### Table of band gaps for crystals that contain fluorine

This entry collects band gaps for 13 crystals that contain fluorine. The values come from G0W0@PBE calculations carried out in VASP 6.6.1. The crystal structures were relaxed beforehand with r2SCAN. The mean atomic mass column is derived from the formula, not from the calculations.

```
crystal,mean atomic mass (u),band gap (eV)
RbMgF3 (cubic perovskite),33.35,11.332
CsZnF3 (cubic perovskite),51.06,6.895
Rb2NaRhF6 (Fm-3m),41.08,5.660
HgF2 (fluorite),79.53,2.550
SrClF (P4/nmm),47.36,8.736
KMgF3 (cubic perovskite),24.08,11.524
CaF2 (Pnma),26.02,11.092
K2NaRhF6 (Fm-3m),31.81,5.856
MgF2 (rutile),20.77,11.502
RbCaF3 (cubic perovskite),36.51,10.059
KCdF3 (cubic perovskite),41.70,6.064
AlF3 (ReO3 type),20.99,12.442
RbSbF6 (R-3),40.15,9.754
```

The band gap is largest for AlF3, at 12.442 eV, and smallest for HgF2, at 2.550 eV. As a rule, though not always, a higher mean atomic mass comes with a smaller band gap. CsZnF3 and Rb2NaRhF6 run against this trend. The mean atomic mass of CsZnF3 is higher (51.06 u versus 41.08 u), while its band gap is larger (6.895 eV versus 5.660 eV). Splitting the table, the 3 crystals that contain magnesium give a mean band gap of 11.453 eV, while the others give 7.911 eV.